# Crystals of space group Imm2 that contain phosphorus: formation energy, maximum zone-centre phonon frequency without LO shift and transverse speed of sound

The table below lists formation energy, maximum zone-centre phonon frequency without LO shift and transverse speed of sound for 9 crystals of space group Imm2 that contain phosphorus. All values were calculated with SevenNet-0 in SevenNet.

<table>
<tr><th>crystal</th><th>formation energy (eV/atom)</th><th>max. phonon at Γ, no LO shift (cm⁻¹)</th><th>transverse speed of sound (km/s)</th></tr>
<tr><td>TaNbP2</td><td>-0.93</td><td>317</td><td>2.858</td></tr>
<tr><td>TaNb5As2P4</td><td>-0.83</td><td>330</td><td>2.869</td></tr>
<tr><td>Sc2Al2GaP5</td><td>-0.71</td><td>382</td><td>2.515</td></tr>
<tr><td>Ga5As4P</td><td>-0.36</td><td>327</td><td>2.400</td></tr>
<tr><td>AlGaIn3P5</td><td>-0.33</td><td>387</td><td>2.642</td></tr>
<tr><td>GaIn4As4P</td><td>-0.24</td><td>294</td><td>1.983</td></tr>
<tr><td>In3As2P</td><td>-0.22</td><td>287</td><td>1.953</td></tr>
<tr><td>In5AsP4</td><td>-0.22</td><td>326</td><td>2.374</td></tr>
<tr><td>In3SbAsP</td><td>-0.16</td><td>274</td><td>1.693</td></tr>
</table>

The formation energy of In3SbAsP is the highest in the set (-0.16 eV/atom). The formation energy of TaNbP2 is the lowest (-0.93 eV/atom). The trend is negative. Crystals whose transverse speed of sound is higher usually show a lower formation energy.

Compare TaNb5As2P4 and TaNbP2. Transverse speed of sound: 2.869 km/s and 2.858 km/s. Formation energy: -0.83 eV/atom and -0.93 eV/atom. So TaNb5As2P4 has the higher transverse speed of sound but the higher formation energy. Grouped by whether they contain indium: mean formation energy is -0.23 eV/atom for the 5 that do and -0.71 eV/atom for those that do not.